# Density, Young's modulus and volume per atom for crystals that contain scandium

We calculated the density, Young's modulus and volume per atom of 20 crystals that contain scandium with PET-OMAD-S, using UPET. The values are collected below. The column for mean atomic mass is taken from the formula of each crystal rather than calculated.

```
crystal      structure  density (g/cm³)  mean atomic mass (u)  Young's modulus (GPa)  volume per atom (Å³)
Sc4AlGaN6           C2             4.79                 30.05                    331                 10.42
Y2Sc4AlN7         C2/m             4.88                 34.48                    324                 11.72
YSc2N3            Immm             5.00                 36.81                    338                 12.21
Sc3Ga3WO12          R3             5.84                 37.89                    125                 10.78
Y2Sc3GaN6           R3             4.59                 38.87                    156                 14.05
Sc2Al3In3N8       Cmm2             4.95                 39.21                    157                 13.15
Sc2GeS4          I-4m2             3.46                 41.54                    103                 19.92
Sc2AlIn2N5         R3m             6.21                 41.66                    299                 11.14
ScAl6Cu6          Immm             5.47                 45.24                    163                 13.73
ScGaInN3         P-3m1             6.81                 45.25                    261                 11.04
Sc3GaIn3N7         R3m             6.67                 46.22                    280                 11.51
YScInN3           I4mm             6.32                 48.45                    260                 12.74
Sc2ZrAs2Se2       Pmmm             5.31                 69.85                    112                 21.86
RbScSe2           R-3m             4.49                 72.09                     63                 26.64
Sc2Zn2CdPd        Amm2             7.01                 73.25                    111                 17.36
ScGaAg2        Heusler             8.02                 82.60                     46                 17.11
Sc2Zn2CdPt        Amm2             8.46                 88.03                    123                 17.27
Y3ScAg4          Im-3m             6.99                 92.89                     74                 22.08
YScSb2          P4/mmm             5.88                 94.35                     89                 26.66
ScPb3Se4         Pm-3m             7.72                122.80                     58                 26.42
```

The highest Young's modulus in the table belongs to YSc2N3 (338 GPa), the lowest to ScGaAg2 (46 GPa). The volume per atom mostly runs against the Young's modulus. A crystal whose Young's modulus is higher usually has a smaller volume per atom. The tendency does not hold for YSc2N3 and Sc3Ga3WO12. With a Young's modulus of 338 GPa against 125 GPa, YSc2N3 still has a volume per atom of 12.21 Å³, which is larger than the 10.78 Å³ of Sc3Ga3WO12. Crystals that contain nitrogen (9 of them) average 267 GPa in Young's modulus, compared with 97 GPa for the remaining entries.

Whether all of these crystals can actually be made is not settled by calculations like these. Some exist only on paper.